## Extinction coefficient at 589 nm, elastic constant C12 and elastic constant C11 of crystals with the cubic perovskite structure, calculated values

The table lists the extinction coefficient at 589 nm, elastic constant C12 and elastic constant C11 of 9 crystals with the cubic perovskite structure, calculated with PBEsol in VASP.

```
crystal  extinction coefficient at 589 nm  C12 (GPa)  C11 (GPa)
NaCdF3                               0.00         32     127.30
ZrGeO3                               0.27         86     342.78
HfGeO3                               0.28         86     379.32
HfPbO3                               0.00         93     357.82
CaTiO3                               0.00        101     366.31
SrTiO3                               0.02        103     348.76
NbPbO3                               0.64        120     348.11
YAlO3                                0.00        122     404.76
TiGeO3                               0.06        123     344.13
```

Within this set, the extinction coefficient at 589 nm shows no consistent dependence on the elastic constant C11. With elastic constant C11 values of 342.78 GPa and 348.11 GPa, ZrGeO3 and NbPbO3 are close in this respect. Their extinction coefficient at 589 nm, however, is 0.27 and 0.64 respectively. The extinction coefficient at 589 nm increases monotonically along the series TiGeO3 0.06, ZrGeO3 0.27, HfGeO3 0.28, in which only one element changes down its group.